# Calculated electron affinity, ionisation energy and band gap for films that contain germanium

Listed here are 7 films that contain germanium, each with its electron affinity, ionisation energy and band gap as calculated in SIESTA at the AM05 level. Structure relaxation was done separately with r2SCAN before the calculations shown here.

```
crystal            crystal structure             film  electron affinity (eV)  ionisation energy (eV)  band gap (eV)
Ti2Pt2SiGe(11-20)                R3m           10.4 Å                     3.7                   3.883          0.151
Ge2Sb2Te5(010)                    Cm            6.0 Å                     3.7                   4.443          0.703
Si2Ge3Sn(010)                   Imm2  6.1 Å, H-capped                     3.0                   4.135          1.090
GeSnO4(100)                    I-4m2            5.8 Å                     5.0                   6.131          1.175
TiGeO4(001)                   P2_1/c            9.8 Å                     4.6                   6.485          1.854
SiGe2(101)                  I4_1/amd  3.9 Å, H-capped                     2.7                   4.791          2.082
SiGeO4(001)                   P2_1/c            7.0 Å                     4.0                   6.877          2.913
```

Sorting the table by band gap shows the ionisation energy mostly rising with it, so crystals with a larger band gap usually have a higher ionisation energy. The tendency does not hold for Si2Ge3Sn(010) and Ge2Sb2Te5(010). Although the band gap of Si2Ge3Sn(010) is larger (1.090 eV against 0.703 eV), its ionisation energy is lower than that of Ge2Sb2Te5(010) (4.135 eV against 4.443 eV).